## Calculated volume per atom and density of crystals that contain carbon

The table below lists the calculated volume per atom and density of 11 crystals that contain carbon, obtained with PBE in the unnamed plane-wave code. The mean atomic mass is not a calculated result: it follows directly from the formula. Since PBE usually gives volumes slightly above the measured ones, its densities are slightly too low.

\begin{tabular}{lrrr}
\hline
crystal & volume per atom (Å³) & density (g/cm³) & mean atomic mass (u) \\
\hline
Sn3C (Fm-3m) & 22.05 & 6.93 & 92 \\
W5C (I4/mmm) & 14.53 & 17.74 & 155 \\
Hf3C4 (Cmmm) & 14.29 & 9.69 & 83 \\
Pt3C2 (P6/mmm) & 13.76 & 14.70 & 122 \\
KBe5C2 (P6/mmm) & 13.03 & 1.72 & 14 \\
Re2C3 (Pm-3m) & 12.11 & 11.21 & 82 \\
NbC4 (Im-3m) & 11.99 & 3.90 & 28 \\
CO2 (P4/nmm) & 11.79 & 2.07 & 15 \\
TiC (CsCl type) & 9.91 & 5.01 & 30 \\
PtC3 (P4/mmm) & 9.60 & 9.99 & 58 \\
SiC7 (P3\_1) & 6.88 & 3.39 & 14 \\
\hline
\end{tabular}

If the rows are compared pairwise, the one with the higher mean atomic mass usually also has the larger volume per atom. PtC3 runs against this trend. Its mean atomic mass is higher than that of KBe5C2 (58 u against 14 u), yet its volume per atom is smaller (9.60 Å³ against 13.03 Å³). At the top of the range stands Sn3C, with a volume per atom of 22.05 Å³. At the bottom stands SiC7, with 6.88 Å³.